### Crystals of four elements: calculated transverse speed of sound, elastic constant C33 and elastic constant C13

The transverse speed of sound, elastic constant C33 and elastic constant C13 shown here for 9 crystals of four elements were not measured but calculated, with MACE-MPA-0 as implemented in MACE.

```
crystal      structure  transverse speed of sound (km/s)  C33 (GPa)  C13 (GPa)
AlNi2AgTe4       I-42m                             1.737      66.89       46.3
Pd3Ir3Si2Ge        P-6                             2.286     239.81      179.3
TaAlPb2O6       P4/mmm                             3.199     249.40      115.6
MnFe7Ni5Pt        P4mm                             3.030     263.70      136.0
YFeNi3Cu         P-6m2                             2.946     272.25       94.8
Li2BiSbO6         P4/m                             3.138     311.22       48.6
Li2TaAsO6         P4/m                             4.334     381.28       59.3
Li2TaSbO6         P4/m                             4.064     397.08       56.4
Zr2NbCN2          I4mm                             4.317     515.13      131.9
```

Of the crystals in the table, Li2TaAsO6 had the highest transverse speed of sound, at 4.334 km/s, and AlNi2AgTe4 the lowest, at 1.737 km/s. A tendency was apparent for the transverse speed of sound to be higher in crystals whose elastic constant C33 was higher. An exception to this tendency was YFeNi3Cu: its elastic constant C33 was higher than that of TaAlPb2O6 (272.25 GPa against 249.40 GPa), yet its transverse speed of sound was lower (2.946 km/s against 3.199 km/s). Among the crystals in the table, 3 contain nickel. Their mean transverse speed of sound was 2.571 km/s, while that of the others was 3.556 km/s. Calculations of this kind did not establish whether all of these crystals could be made, and some of them existed only on paper.